**Point defects in crystals that contain magnesium: change in volume per atom and distance to the site's neighbours**

Each row is one of 8 point defects in crystals that contain magnesium. The change in volume per atom and distance to the site's neighbours come from calculations with PET-OMat-S+D3(BJ). The program was UPET 0.3.1.

| crystal | crystal structure | defect | change in volume (%) | mean distance to neighbours (Å) |
|---|---|---|---|---|
| Mg3Zn5O8 | Cm | Ga-doped, cell of 32 atoms | 1.0 | 1.90 |
| CsMgF3 | cubic perovskite | 25% In | 7.7 | 2.33 |
| Mg2SiSnN4 | I-4 | Ge-doped, cell of 32 atoms | 1.4 | 1.87 |
| MgCd2Se2S | Imm2 | Br-doped, −1.2% biaxial strain in the (001) plane, cell of 30 atoms | 1.8 | 2.83 |
| Mg4ZnO5 | C2/m | Cu-doped, cell of 50 atoms | 0.1 | 2.13 |
| Mg7ZnO8 | Cmmm | F-doped, cell of 32 atoms | 3.0 | 2.22 |
| SrMgSe2 | R-3m | Ag-doped, −1.5% biaxial strain in the (0001) plane, cell of 28 atoms | −0.7 | 2.95 |
| Mg2C | antifluorite | Ge-doped, cell of 48 atoms | −0.6 | 2.18 |

CsMgF3 with 25% In has the largest change in volume per atom in the table, at 7.7 %. Ag-doped SrMgSe2 has the smallest change in volume per atom, at −0.7 %. There is no clear link between distance to the site's neighbours and change in volume per atom in this table. Compare F-doped Mg7ZnO8 and Ge-doped Mg2C. The distance to the site's neighbours is nearly equal, 2.22 Å against 2.18 Å, but the change in volume per atom is not: 3.0 % for F-doped Mg7ZnO8, −0.6 % for Ge-doped Mg2C.